# Worked example with crystals that contain silicon and their estimated Vickers hardness and bulk modulus

Each row of the table below is one of 8 crystals that contain silicon. The columns give the estimated Vickers hardness and bulk modulus, which we calculated with PBE in GPAW.

| crystal | structure | estimated Vickers hardness (GPa) | bulk modulus (GPa) |
|---|---|---|---|
| Si4Ge3C | P-43m | 9.6 | 92 |
| Si2SnC3 | Imm2 | 21.4 | 181 |
| Si4GeC3 | P-43m | 16.1 | 153 |
| Si4GeSn | I-4m2 | 7.5 | 72 |
| Si2Ge | I4_1/amd | 8.7 | 80 |
| Si3GeC4 | P-43m | 26.2 | 205 |
| SiGe5C2 | P-42m | 10.1 | 97 |
| SiGe3C4 | P-43m | 23.3 | 186 |

In this table, the crystals stood in the same order whether we sorted by estimated Vickers hardness or by bulk modulus. No crystal broke the pattern. Looking down the bulk modulus column, we found the largest value for Si3GeC4 (205 GPa) and the smallest for Si4GeSn (72 GPa).